### Calculated density of states near the Fermi level and work function of films with (110) faces

Calculated values of density of states near the Fermi level and work function are reported here for 21 films with (110) faces. All calculations used PBEsol as implemented in Quantum ESPRESSO.

```
crystal          crystal structure                     film  DOS within 0.2 eV of the Fermi level (states/eV per atom)  work function (eV)
Ti2AlMo(110)               Heusler                    4.4 Å                                                       1.57                 4.3
FeCo4(110)                  I4/mmm                    3.5 Å                                                       1.27                 4.7
La2ScAg3(110)                    –   7 Å, La at the surface                                                       1.19                 2.7
Fe2Co5(110)                      –   9 Å, Fe at the surface                                                       1.04                 4.1
Zr2CuPt(110)                     –   9 Å, Cu at the surface                                                       1.00                 3.8
Zr2Hf2ZnCd(110)                  –   9 Å, Cd at the surface                                                       0.93                 4.3
Zr4CuAgPt2(110)                  –   9 Å, Ag at the surface                                                       0.91                 3.9
Au2W3(110)                       –  11 Å, Au at the surface                                                       0.71                 5.2
TiAlRu2(110)               Heusler                    8.5 Å                                                       0.70                 4.7
Al2CoAg(110)                P4/mmm                    4.0 Å                                                       0.69                 4.6
MnNi2Sn(110)               Heusler                    6.3 Å                                                       0.60                 4.6
ScTaGe4(110)                  F222                    8.8 Å                                                       0.57                 4.2
ZrN(110)                 rock salt                    8.0 Å                                                       0.53                 3.0
TiWSi4(110)                   F222                    8.1 Å                                                       0.49                 4.4
Ga2AsN(110)                   C2/m                    6.8 Å                                                       0.46                 4.4
Li2GaPd(110)                 F-43m                    8.5 Å                                                       0.41                 3.9
PdPtSiGe(110)               Pmc2_1                    9.3 Å                                                       0.35                 4.8
Ta2NbC3(110)                     –   9 Å, Nb at the surface                                                       0.35                 3.9
Cu(110)                        fcc                   13.9 Å                                                       0.29                 4.5
TiTaNbC3(110)                 I4mm                    8.8 Å                                                       0.25                 3.8
LiInSn(110)           half-Heusler                    7.1 Å                                                       0.21                 4.2
```

Au2W3(110) has the largest work function, at 5.2 eV. La2ScAg3(110) has the smallest, at 2.7 eV. In this table, work function and density of states near the Fermi level appear unrelated. Of the crystals listed, 4 contain zirconium. Their mean work function is 3.8 eV, against 4.3 eV for the others.